**Calculated volume per atom and transverse speed of sound for a set of crystals with the Heusler structure**

The volume per atom and transverse speed of sound of 15 crystals with the Heusler structure were determined by HSE06 calculations in the unnamed plane-wave code and are presented below.

| crystal | volume per atom (Å³) | transverse speed of sound (km/s) |
|---|---|---|
| MgScCu2 | 16.5 | 2.7 |
| V2CrFe | 11.6 | 4.4 |
| LiIr2Si | 11.9 | 3.2 |
| LiCo2Si | 9.7 | 4.7 |
| FeCo2Ge | 11.7 | 3.5 |
| FeCo2Pb | 14.4 | 2.2 |
| TaW2Mo | 16.2 | 2.7 |
| TiTaW2 | 16.3 | 2.0 |
| Al2NiCu | 12.4 | 3.4 |
| V2FeW | 12.9 | 3.4 |
| Al2NiAg | 13.9 | 2.6 |
| GaFeCo2 | 12.0 | 2.8 |
| Al2CoNi | 11.9 | 4.1 |
| V2FeMo | 12.7 | 3.9 |
| Ta2IrW | 16.3 | 2.7 |

The highest transverse speed of sound in the table, 4.7 km/s, belongs to LiCo2Si, and the lowest, 2.0 km/s, to TiTaW2. The volume per atom generally runs counter to the transverse speed of sound, being smaller in crystals whose transverse speed of sound is higher. A counterexample is given by V2FeMo and LiIr2Si. With a transverse speed of sound of 3.9 km/s, V2FeMo exceeds LiIr2Si (3.2 km/s) in this respect, but its volume per atom, 12.7 Å³, is larger than the 11.9 Å³ found for LiIr2Si. For the 3 entries that contain tantalum, the mean transverse speed of sound amounts to 2.5 km/s, as against 3.4 km/s for the rest.